## Crystals that contain zirconium: calculated minimum direct gap and effective electron mass

The table below lists the minimum direct gap and effective electron mass of 12 crystals that contain zirconium, all of which were calculated with r2SCAN in VASP.

| crystal | minimum direct gap (eV) | electron mass (mₑ) |
|---|---|---|
| Zr3HfS8 (C222) | 0.70 | 0.2 |
| Zr3HfSe8 (P-4m2) | 0.72 | 0.6 |
| Sc2ZrS2N2 (P-6m2) | 1.10 | 0.9 |
| MgZrO3 (cubic perovskite) | 1.77 | 0.3 |
| Sr3ZrTi2O9 (Cmmm) | 2.87 | 0.7 |
| ZrSnPb2O6 (I4/m) | 2.89 | 0.3 |
| ZrSi3Ge2N8 (Pm) | 2.91 | 0.6 |
| Zr2HfSiO8 (Immm) | 3.06 | 0.9 |
| ZrHfPb2O6 (R3m) | 3.52 | 0.4 |
| ZrHf2GeO8 (P2) | 4.42 | 1.2 |
| Zr3SiO8 (P-43m) | 4.43 | 3.1 |
| ZrHfGe2O8 (I-4) | 4.81 | 1.0 |

The minimum direct gap and the effective electron mass broadly rise together: crystals whose minimum direct gap is larger usually also have a larger effective electron mass. One pair that departs from this trend is ZrHfPb2O6 and Sc2ZrS2N2. Although the minimum direct gap of ZrHfPb2O6 is larger (3.52 eV compared with 1.10 eV), its effective electron mass of 0.4 mₑ is smaller than the 0.9 mₑ found for Sc2ZrS2N2.